### Crystals that contain lithium compared by mean nearest-neighbour distance, Young's modulus and bulk modulus

Calculations with MACE-MPA-0, run in MACE, supplied the mean nearest-neighbour distance, Young's modulus and bulk modulus of the 7 crystals that contain lithium collected in the table below. The mean atomic mass shown alongside follows from the formula alone and is not a calculated result.

```
crystal            mean nearest-neighbour distance (Å)  mean atomic mass (u)  Young's modulus (GPa)  bulk modulus (GPa)
Li6NCl3 (P-3m1)                                   2.27                 16.20                     57                33.7
Li18SbAs5 (P-62m)                                 2.57                 25.89                     70                35.9
BaLi2MgAsPO8 (P3)                                 1.81                 29.24                    126                83.7
Li2BiAsO6 (R3)                                    1.94                 39.38                     64                64.9
Na7LiSe4 (P-43m)                                  2.90                 40.31                     40                28.2
LiGa2Ag (P2/m)                                    2.78                 63.56                     46                49.4
NaLiY2Se4 (C2/m)                                  2.89                 65.45                     57                37.9
```

At one end of the range stands Na7LiSe4, whose mean nearest-neighbour distance of 2.90 Å is the largest here. At the other end is BaLi2MgAsPO8, with 1.81 Å. In most cases, the crystals with the larger mean nearest-neighbour distance turn out to be the ones with the lower Young's modulus. Li18SbAs5 and Li6NCl3 go against the tendency: Li18SbAs5 has the larger mean nearest-neighbour distance of the two (2.57 Å against 2.27 Å), while its Young's modulus is higher (70 GPa against 57 GPa).